**Density of states near the Fermi level and change in volume per atom across point defects in crystals that contain molybdenum**

This entry covers 13 point defects in crystals that contain molybdenum. Their density of states near the Fermi level and change in volume per atom come from PBEsol calculations run in VASP.

| crystal | crystal structure | defect | DOS within 0.4 eV of the Fermi level (states/eV per atom) | change in volume (%) |
|---|---|---|---|---|
| TaV2MoSi4 | Pmm2 | 25% Zr | 0.581 | 4.765 |
| NiPt4Mo2Si5 | Pm | Sb-doped, cell of 24 atoms | 0.451 | 2.378 |
| WMo | CsCl type | 25% Nb | 0.510 | 1.147 |
| TaWMo2 | Heusler | Ag-doped, cell of 32 atoms | 0.548 | 0.292 |
| Ti3Co7Mo3 | R3m | 14.3% Fe | 1.286 | 0.169 |
| IrMo3 | Pm-3n | 12.5% Pt | 1.070 | 0.094 |
| MoC | WC type | W-doped, cell of 36 atoms | 0.219 | 0.087 |
| Nb2MoN3 | P-6m2 | Ta-doped, cell of 24 atoms | 0.313 | 0.040 |
| NbAl2Ru2WMo2 | P-4m2 | 12.5% Zn | 0.901 | -0.106 |
| GaMo2C | P6_3/mmc | 12.5% N | 0.585 | -0.130 |
| Ta3MoS6 | R3 | 16.7% W | 0.520 | -1.103 |
| Mo2As3P | Cm | 16.7% Si | 0.332 | -1.196 |
| WMo2 | CdI2 type | 16.7% Cr | 0.607 | -1.572 |

The change in volume per atom ranges from -1.572 % for WMo2 with 16.7% Cr up to 4.765 % for TaV2MoSi4 with 25% Zr. Knowing the density of states near the Fermi level of a crystal in this table tells you little about its change in volume per atom. With a density of states near the Fermi level of 0.581 states/eV per atom, TaV2MoSi4 with 25% Zr is very close to GaMo2C with 12.5% N at 0.585 states/eV per atom. In change in volume per atom, however, the two are well apart, at 4.765 % and -0.130 %.